This log entry collects the minimum direct gap, effective electron mass and effective hole mass of 8 crystals of space group R3m that contain oxygen, calculated at the PBEsol level in VASP.

| crystal | minimum direct gap (eV) | electron mass (mₑ) | hole mass (mₑ) |
|---|---|---|---|
| LiSbTeO | 1.46 | 0.3 | 0.24 |
| Mg2Zn5O7 | 0.93 | 0.2 | 0.64 |
| TiGe2SnO6 | 1.96 | 1.3 | 2.05 |
| YAgSO | 1.12 | 0.3 | 0.52 |
| Ca3LaTa3O12 | 3.12 | 0.7 | 1.35 |
| Mg2Cd3O5 | 0.30 | 0.1 | 0.45 |
| LiSbSeO | 1.89 | 0.4 | 0.57 |
| LiSbSO | 1.98 | 0.5 | 0.66 |

The largest effective electron mass in the table belongs to TiGe2SnO6 (1.3 mₑ), the smallest effective electron mass to Mg2Cd3O5 (0.1 mₑ). There is a general tendency for a larger effective electron mass to come with a larger minimum direct gap.

Compared with Ca3LaTa3O12, TiGe2SnO6 has a larger effective electron mass, 1.3 mₑ against 0.7 mₑ, and nevertheless a smaller minimum direct gap, 1.96 eV against 3.12 eV. Each step down the group reduces the effective electron mass, as the series LiSbSO 0.5 mₑ, LiSbSeO 0.4 mₑ, LiSbTeO 0.3 mₑ shows.